For 11 crystals that contain manganese, we calculated maximum atomic spin moments with PBE+U, using GPAW 26.7.0. The results are given in the following table. The geometries were taken from an earlier relaxation with PBE. The mean atomic mass requires no calculation of the crystal. It is obtained from the formula alone.

| crystal | structure | max. spin moment of an atom (μB) | mean atomic mass (u) |
|---|---|---|---|
| MnFe2O4 | spinel | 4.465 | 32.95 |
| MnZnF4 | Cmmm | 4.587 | 32.72 |
| LiMnPO4 | Pnma | 4.553 | 22.41 |
| MnCu2SnS4 | I-42m | 4.393 | 53.62 |
| LiMnAsO4 | I-4 | 4.503 | 28.69 |
| YMn2O4 | I4_1/a | 3.419 | 37.54 |
| LiMnPO4 | R-3 | 4.531 | 22.41 |
| MgMnSe2 | P-3m1 | 4.462 | 59.30 |
| LiMnPO4 | I-4 | 4.519 | 22.41 |
| MgMnO2 | Cm | 4.481 | 27.81 |
| MnZnSO | P3m1 | 4.513 | 42.09 |

When the crystals are compared pairwise, the one with the higher mean atomic mass mostly has the smaller maximum atomic spin moment. Against this trend, MnZnF4 has a higher mean atomic mass than LiMnPO4 (I-4) (32.72 u versus 22.41 u), and still the maximum atomic spin moment of MnZnF4 is larger: 4.587 μB against 4.519 μB. A further exception appears for MgMnSe2 and YMn2O4. Here MgMnSe2 has a higher mean atomic mass, 59.30 u compared with 37.54 u, but a maximum atomic spin moment that is larger, 4.462 μB compared with 3.419 μB.